**Crystals that contain tungsten: elastic constant C44, elastic constant C11, Young's modulus and longitudinal speed of sound**

The following table gives the elastic constant C44, elastic constant C11, Young's modulus and longitudinal speed of sound of 7 crystals that contain tungsten, as calculated with EAM in LAMMPS 22 Jul 2025.

<table>
<tr><th>crystal</th><th>C44 (GPa)</th><th>C11 (GPa)</th><th>Young's modulus (GPa)</th><th>longitudinal speed of sound (km/s)</th></tr>
<tr><td>W6Mo (R-3)</td><td>154.42</td><td>508</td><td>395.6</td><td>5.3</td></tr>
<tr><td>TiTaW2 (P4/mmm)</td><td>121.16</td><td>366</td><td>262.1</td><td>4.9</td></tr>
<tr><td>Ta3W (P4/mmm)</td><td>101.10</td><td>342</td><td>219.6</td><td>4.3</td></tr>
<tr><td>Co3AgW2 (R-3m)</td><td>69.77</td><td>342</td><td>212.5</td><td>5.0</td></tr>
<tr><td>TiCuW (P4/nmm)</td><td>90.99</td><td>225</td><td>185.6</td><td>4.8</td></tr>
<tr><td>TiCu4W (F-43m)</td><td>77.88</td><td>223</td><td>173.9</td><td>4.9</td></tr>
<tr><td>AlNiWMo (F-43m)</td><td>65.02</td><td>175</td><td>117.3</td><td>4.5</td></tr>
</table>

In most cases, a higher Young's modulus was accompanied by a higher elastic constant C11. The highest Young's modulus in the table was found for W6Mo (395.6 GPa), the lowest for AlNiWMo (117.3 GPa).